## Crystals of two elements: density, density of states near the Fermi level and volume per atom

This table covers 8 crystals of two elements. Listed are density, density of states near the Fermi level and volume per atom, calculated at the HSE12 level with the unnamed plane-wave code. The mean atomic mass needs no calculation. It is fixed by the formula.

```
crystal	density (g/cm³)	DOS within 0.2 eV of the Fermi level (states/eV per atom)	volume per atom (Å³)	mean atomic mass (u)
AlIr7 (I4/mmm)	20.51	0.5	13.887	171.6
Au5Sn (R32)	16.63	0.2	18.369	183.9
V3Ge (Pm-3n)	7.16	0.7	13.068	56.4
NbAs (WC type)	8.11	0.1	17.171	83.9
AlRu7 (I4/mmm)	11.41	0.6	13.357	91.8
Ru8W (I4/mmm)	13.59	0.8	13.473	110.3
AlPd7 (I4/mmm)	10.91	0.6	14.689	96.5
Mo3Sn (Pm-3n)	10.43	0.4	16.186	101.6
```

Crystals with a larger volume per atom mostly have a lower density of states near the Fermi level. Au5Sn and NbAs run against this tendency. Au5Sn has the larger volume per atom, 18.369 Å³ against 17.171 Å³, yet its density of states near the Fermi level is higher: 0.2 states/eV per atom against 0.1 states/eV per atom. Of all entries, Ru8W shows the highest density of states near the Fermi level and NbAs the lowest: 0.8 states/eV per atom against 0.1 states/eV per atom.